This page collects calculated values of density of states near the Fermi level and substitution energy for 16 silicon-doped crystals. All calculations were carried out in VASP with PBE.

| crystal | crystal structure | defect | DOS within 0.4 eV of the Fermi level (states/eV per atom) | substitution energy (eV) |
|---|---|---|---|---|
| Nb3Ga | Pm-3n | Si-doped, cell of 32 atoms | 1.239 | −0.71 |
| AlFe | CsCl type | Si-doped, cell of 32 atoms | 1.036 | −0.67 |
| TiPdGe | P-62m | Si-doped, cell of 27 atoms | 0.660 | −0.37 |
| Ti2AlGa | Pmmm | Si-doped, cell of 32 atoms | 0.790 | −0.31 |
| Co2NiS4 | I4_1/amd | Si-doped, cell of 28 atoms | 0.574 | −0.21 |
| GaInSbN | R3m | Si-doped, cell of 28 atoms | 0.232 | −0.11 |
| GaPt | P2_13 | Si-doped, cell of 32 atoms | 0.180 | 0.07 |
| TiTaAl4 | Imma | Si-doped, cell of 24 atoms | 0.485 | 0.13 |
| Ge | Ia-3 | Si-doped, cell of 32 atoms | 0.213 | 0.25 |
| GeSn | P3m1 | Si-doped, cell of 24 atoms | 0.150 | 0.26 |
| NbAl10Mo | R-3 | Si-doped, cell of 48 atoms | 0.236 | 0.42 |
| AlOs2W | Heusler | Si-doped, cell of 32 atoms | 0.595 | 0.86 |
| Al3Pt2 | P-3m1 | Si-doped, cell of 30 atoms | 0.191 | 0.94 |
| Zr2SnC | P6_3/mmc | Si-doped, cell of 32 atoms | 0.404 | 2.12 |
| ScTaC2 | R-3m | Si-doped, cell of 28 atoms | 0.194 | 2.72 |
| HfC | rock salt | Si-doped, cell of 54 atoms | 0.151 | 3.06 |

Among the crystals listed, Si-doped HfC has the highest substitution energy, at 3.06 eV, while Si-doped Nb3Ga has the lowest, at −0.71 eV. In general, the substitution energy falls as the density of states near the Fermi level rises, though not in every case. One departure concerns Si-doped Zr2SnC and Si-doped GaPt. The density of states near the Fermi level is 0.404 states/eV per atom for Si-doped Zr2SnC and 0.180 states/eV per atom for Si-doped GaPt, while the substitution energy is 2.12 eV and 0.07 eV respectively, so the substitution energy of Si-doped Zr2SnC is higher despite the higher density of states near the Fermi level. Although their densities of states near the Fermi level are almost equal, at 0.150 states/eV per atom and 0.151 states/eV per atom, Si-doped GeSn and Si-doped HfC differ markedly in substitution energy: 0.26 eV against 3.06 eV.

The energies listed are those of neutral defects, taking the pure elements as the source and sink of the exchanged atoms.